Using RPBE in ABINIT, band gaps were calculated for 8 crystals that contain carbon, and the table gives the results. The crystal structures were relaxed beforehand with another method, PBE. Unlike the other columns, the mean atomic mass comes from the formula, not from the calculations.

| crystal | structure | band gap (eV) | mean atomic mass (u) |
|---|---|---|---|
| SiC | Imm2 | 0.353 | 20.0 |
| GeC2O6 | C2 | 4.263 | 21.4 |
| Si7SnC8 | P3m1 | 0.925 | 25.7 |
| Si4SnC5 | I-4m2 | 1.211 | 29.1 |
| VGaC2 | P6_3mc | 0.468 | 36.2 |
| NbSi5Ge3C3 | P3m1 | 0.000 | 40.6 |
| Nb2AlC | P6_3/mmc | 0.000 | 56.2 |
| Ge3C | P-4m2 | 0.000 | 57.5 |

A tendency is clear: where the band gap is larger, the mean atomic mass is mostly lower. Compare Si4SnC5 with SiC: Si4SnC5 has the larger band gap, 1.211 eV against 0.353 eV, and still its mean atomic mass (29.1 u) is higher than that of SiC (20.0 u).